Calculated distance to the site's neighbours and change in volume per atom for sulfur-doped crystals

Calculated values of distance to the site's neighbours and change in volume per atom for 12 sulfur-doped crystals follow. All runs used MACE-MPA-0+D3(BJ) in MACE 0.3.16.

\begin{tabular}{lrrrr}
\hline
crystal & crystal structure & defect & mean distance to neighbours (Å) & change in volume (\%) \\
\hline
Cu3N & ReO3 type & S-doped, cell of 32 atoms & 2.444 & -0.5 \\
Sr2In2O5 & Ima2 & S-doped, cell of 36 atoms & 2.442 & 2.5 \\
GeO2 & I4\_1/amd & S-doped, cell of 30 atoms & 2.241 & 4.5 \\
GaIn3Se4 & P3m1 & S-doped, cell of 32 atoms & 2.545 & -0.7 \\
GaInTeSe & P-6m2 & S-doped, cell of 32 atoms & 2.528 & -1.2 \\
Ga2InAsP2 & I-4m2 & S-doped, cell of 30 atoms & 2.469 & -0.7 \\
Si5GeN8 & Pm & S-doped, cell of 42 atoms & 2.098 & 2.3 \\
Te6Br2O11 & Cmcm & S-doped, cell of 38 atoms & 3.501 & -0.9 \\
CsCl & rock salt & S-doped, cell of 32 atoms & 3.388 & 0.4 \\
As2Se3 & C2/m & S-doped, cell of 30 atoms & 2.523 & -0.5 \\
Ga2In2TeSe3 & P3m1 & S-doped, cell of 32 atoms & 2.541 & -0.7 \\
Si3Ge3N8 & Pm & S-doped, cell of 28 atoms & 2.121 & 3.4 \\
\hline
\end{tabular}

The distance to the site's neighbours tends to be smaller where the change in volume per atom is larger. One exception: S-doped CsCl has a larger change in volume per atom than S-doped Ga2InAsP2 (0.4 % against -0.7 %), while its distance to the site's neighbours is larger (3.388 Å against 2.469 Å). Averaged over the 3 crystals that contain germanium, the distance to the site's neighbours is 2.153 Å. The remaining crystals average 2.709 Å. S-doped Te6Br2O11 has the largest distance to the site's neighbours in the table (3.501 Å), and S-doped Si5GeN8 has the smallest (2.098 Å).